Calculated band gap, lattice parameter a and effective electron mass for crystals of space group P3m1

I ran 11 crystals of space group P3m1 through SIESTA at the PBEsol+D3(BJ) level. The table gives their band gap, lattice parameter a and effective electron mass. The mean atomic mass follows from the formula alone. The calculations don't give it.

| crystal | mean atomic mass (u) | band gap (eV) | a (Å) | electron mass (mₑ) |
|---|---|---|---|---|
| MgZnSe2 | 62 | 1.82 | 4.084 | 0.1 |
| Mg2ZnCdSe4 | 68 | 1.47 | 4.160 | 0.1 |
| Mg3Zn3Te5S | 78 | 1.43 | 4.315 | 0.1 |
| AlIn5P6 | 66 | 1.08 | 4.084 | 0.1 |
| Zn3Pb3Te5S | 124 | 0.80 | 4.323 | 0.5 |
| Zn2CdHgS4 | 72 | 0.80 | 3.928 | 0.1 |
| CdPbTe2 | 144 | 0.64 | 4.521 | 0.3 |
| AlBSbP | 48 | 0.63 | 3.735 | 0.3 |
| Zn3Cd3Te5S | 100 | 0.58 | 4.329 | 0.1 |
| In4Se3S | 91 | 0.45 | 3.944 | 0.1 |
| Zn3TeS2 | 65 | 0.37 | 3.937 | 0.1 |

I looked for a relation between band gap and lattice parameter a. In this table there isn't a clear one. The largest band gap in the table belongs to MgZnSe2 (1.82 eV). The smallest belongs to Zn3TeS2 (0.37 eV). The mean band gap is 1.57 eV for the 3 crystals that contain magnesium. For all others it is 0.67 eV.